Calculated mean nearest-neighbour distance and density of states near the Fermi level of films with (111) faces that contain niobium

The mean nearest-neighbour distance and density of states near the Fermi level below were calculated for 7 films with (111) faces that contain niobium with PBEsol, using GPAW 26.7.0.

| crystal | crystal structure | film | mean nearest-neighbour distance (Å) | DOS within 0.2 eV of the Fermi level (states/eV per atom) |
|---|---|---|---|---|
| Nb(111) | bcc | 6.7 Å | 2.65 | 1.03 |
| Nb3Sn(111) | – | 7 Å, Sn at the surface | 2.86 | 1.30 |
| Nb2Mo7(111) | – | 8 Å, Nb at the surface | 2.60 | 0.84 |
| Nb9Zn2Sn(111) | – | 7 Å, Zn at the surface | 2.83 | 1.41 |
| Nb9Ga2Sn(111) | – | 7 Å, Ga at the surface | 2.84 | 1.32 |
| NbCo3(111) | Cu3Au type | 6.2 Å | 2.49 | 1.77 |
| Nb2Mo9(111) | – | 10 Å, Nb at the surface | 2.61 | 1.02 |

In this table, density of states near the Fermi level and mean nearest-neighbour distance show no clear relation. Of all entries, NbCo3(111) has the highest density of states near the Fermi level (1.77 states/eV per atom) and Nb2Mo7(111) the lowest (0.84 states/eV per atom).